The table below lists the calculated surface energy, density of states near the Fermi level and mean nearest-neighbour distance of 10 films with (001) faces, obtained with PBEsol in the unnamed plane-wave code.

```
crystal      crystal structure    film  surface energy (J/m²)  DOS within 0.2 eV of the Fermi level (states/eV per atom)  mean nearest-neighbour distance (Å)
In2Te(001)                C2/m  12.6 Å                   0.16                                                      0.250                               3.0055
HfN(001)             rock salt  11.3 Å                   1.71                                                      0.317                               2.2110
LuS(001)             rock salt  13.3 Å                   0.66                                                      0.377                               2.6020
SnBi(001)                 Cmce   9.7 Å                   0.47                                                      0.554                               3.0762
Al4Ni3(001)               C2/m   4.5 Å                   1.65                                                      0.603                               2.3746
CrB(001)                  Cmcm  14.5 Å                   4.32                                                      0.707                               1.9410
AuO(001)                  C2/c   7.7 Å                   1.11                                                      0.890                               1.9718
PaC2(001)               I4/mmm  15.2 Å                   1.77                                                      0.945                               1.6817
TiNiSi(001)               Pnma   3.5 Å                   2.60                                                      1.178                               2.3173
TiW(001)                P2_1/m   5.1 Å                   2.63                                                      1.947                               2.5247
```

Of all entries, TiW(001) shows the highest density of states near the Fermi level (1.947 states/eV per atom), while In2Te(001) shows the lowest (0.250 states/eV per atom). Next, set density of states near the Fermi level against surface energy. On the whole, the crystals with a higher density of states near the Fermi level are those with a higher surface energy. Against the tendency, SnBi(001) combines a higher density of states near the Fermi level than HfN(001) (0.554 states/eV per atom against 0.317 states/eV per atom) with a surface energy that is lower (0.47 J/m² against 1.71 J/m²).